For 7 crystals that contain silicon we calculated the band gaps with HSE06, using VASP, and the results are collected in the table below. We took structures that had already been relaxed with PBE. The column of mean atomic masses is derived from the formulas, not from the calculations.

| crystal | structure | mean atomic mass (u) | band gap (eV) |
|---|---|---|---|
| HfSiSe | P4/nmm | 95.18 | 0.0 |
| Si7Ge | Cmm2 | 33.65 | 0.8 |
| HfSi2GeO8 | I-4m2 | 36.27 | 2.9 |
| HfSi2SnO8 | P-1 | 40.11 | 4.4 |
| ZnSiN2 | Pna2_1 | 30.37 | 4.7 |
| TiSiO4 | F222 | 23.32 | 5.3 |
| SiO2 | C222_1 | 20.03 | 7.3 |

The mean atomic mass tends to run against the band gap, being lower for most crystals whose band gap is larger. HfSi2SnO8 and Si7Ge go against this tendency: with a band gap of 4.4 eV, HfSi2SnO8 exceeds Si7Ge (0.8 eV) in this respect, yet its mean atomic mass, 40.11 u, is higher than that of Si7Ge, 33.65 u.

The band gap is largest for SiO2 (7.3 eV) and smallest for HfSiSe (0.0 eV). The 4 crystals that contain oxygen have a mean band gap of 5.0 eV, compared with 1.8 eV for the others.